**The minimum direct gaps of crystals that contain magnesium**

For 11 crystals that contain magnesium, the following table gives the minimum direct gaps as calculated with GLLB-SC in GPAW 26.7.0. Before these calculations, all structures were relaxed with PBE+D3(BJ). The mean atomic mass is fixed by the formula, so it is not a calculated result like the rest.

| crystal | structure | minimum direct gap (eV) | mean atomic mass (u) |
|---|---|---|---|
| MgHgS10 | C2/m | 0.8 | 45.46 |
| MgCdS10 | C2/m | 1.8 | 38.11 |
| MgZnS10 | C2/m | 2.1 | 34.19 |
| MgAu2SiS4 | Pmn2_1 | 3.1 | 71.82 |
| MgGeO3 | P4mm | 4.3 | 28.99 |
| MgZnO2 | Pmma | 4.4 | 30.42 |
| MgTiO3 | P4mm | 5.4 | 24.03 |
| MgI2O6 | P3 | 5.5 | 41.57 |
| MgIBr | P3m1 | 5.7 | 77.04 |
| MgZrO3 | P4mm | 6.3 | 32.71 |
| MgCl2 | fluorite | 6.9 | 31.74 |

For these crystals, the minimum direct gap and the mean atomic mass appear to vary independently of each other. MgZnS10 2.1 eV, MgCdS10 1.8 eV, MgHgS10 0.8 eV: along this series, where one element moves down its group, the minimum direct gap falls at every step.